Computed formation energy and effective electron mass of crystals that contain selenium

I calculated the formation energy and effective electron mass of 16 crystals that contain selenium with PBEsol, using the unnamed plane-wave code, and collected the results in the following table.

| crystal | formation energy (eV/atom) | electron mass (mₑ) |
|---|---|---|
| Zn3HgSe4 (Cm) | -0.53 | 0.053 |
| ZnCd3Se4 (P-43m) | -0.59 | 0.059 |
| MgCd2HgSe4 (I-42m) | -0.63 | 0.067 |
| Mg2Zn2TeSe3 (R3m) | -0.79 | 0.110 |
| Zn3CdSe2S2 (R3m) | -0.69 | 0.114 |
| Mg2Zn3Se5 (R3m) | -0.87 | 0.124 |
| CaInAgSe3 (Cm) | -0.80 | 0.127 |
| Mg2AlAgSe4 (I-42m) | -0.90 | 0.158 |
| Mg3Zn3Se2S4 (P3m1) | -1.06 | 0.176 |
| Li2YSbTeSe3 (Pm) | -1.08 | 0.314 |
| Li2TaNbSe6 (R3) | -0.77 | 0.359 |
| Tl3BiSe3 (R3m) | -0.31 | 0.395 |
| AlAgSiTe2Se2 (C2) | -0.34 | 0.526 |
| AlGaP2Se8 (C2) | -0.26 | 0.569 |
| Mn2TeSe (C222) | -0.12 | 1.056 |
| LaNbSe4 (I4_1/a) | -1.06 | 1.499 |

Across the table, the effective electron mass did not follow the formation energy in any clear way.